Values of mean nearest-neighbour distance and density of states near the Fermi level for 8 crystals of space group Cm. They were calculated in SIESTA with vdW-DF-cx. Mean atomic mass comes from the formula alone, not from the calculations.

```
crystal   mean nearest-neighbour distance (Å)  DOS within 0.2 eV of the Fermi level (states/eV per atom)  mean atomic mass (u)
VWMoS6                                 2.3809                                                      0.380                 58.12
ReMoS4                                 2.3959                                                      0.440                 68.40
TiWS4                                  2.4136                                                      0.572                 59.99
Re2SeS3                                2.4173                                                      0.285                 91.26
TaVWP3                                 2.4291                                                      0.429                 84.78
TaReWP3                                2.4510                                                      0.398                107.32
TaWTe2S2                               2.5479                                                      0.692                114.02
CdPbS2                                 2.6936                                                      0.080                 95.93
```

Sorting by mean nearest-neighbour distance does not put the density of states near the Fermi level in any clear order. The mean nearest-neighbour distance is almost equal for TiWS4 (2.4136 Å) and Re2SeS3 (2.4173 Å). The density of states near the Fermi level is not: 0.572 states/eV per atom against 0.285 states/eV per atom.